The values of maximum atomic spin moment and distance to the site's neighbours in the table come from r2SCAN calculations in the unnamed plane-wave code on 9 iron-doped crystals that contain platinum.

```
crystal	crystal structure	defect	max. spin moment of an atom (μB)	mean distance to neighbours (Å)
Cu3Pt	Cu3Au type	Fe-doped, cell of 32 atoms	3.272	2.57
Al3Cu2PtIr2	Cmm2	Fe-doped, cell of 32 atoms	3.083	2.66
Al2Pt	antifluorite	Fe-doped, cell of 48 atoms	2.092	2.51
AgPt3	Cu3Au type	Fe-doped, cell of 32 atoms	3.616	2.75
Ni3Pt	Cu3Au type	Fe-doped, cell of 32 atoms	3.280	2.57
TiPt3	Cu3Au type	Fe-doped, cell of 32 atoms	2.718	2.73
MnPt7	Fm-3m	Fe-doped, cell of 32 atoms	4.292	2.76
HgPt5P	P4/mmm	Fe-doped, cell of 28 atoms	3.367	2.85
Al3NiCuPt	R3m	Fe-doped, cell of 24 atoms	3.183	2.73
```

Where the maximum atomic spin moment is larger, the distance to the site's neighbours is usually larger too. One exception involves Fe-doped Cu3Pt and Fe-doped TiPt3. The maximum atomic spin moment of Fe-doped Cu3Pt is larger (3.272 μB against 2.718 μB), but its distance to the site's neighbours is smaller (2.57 Å against 2.73 Å). Fe-doped HgPt5P shows the largest distance to the site's neighbours in the table (2.85 Å), while Fe-doped Al2Pt shows the smallest (2.51 Å).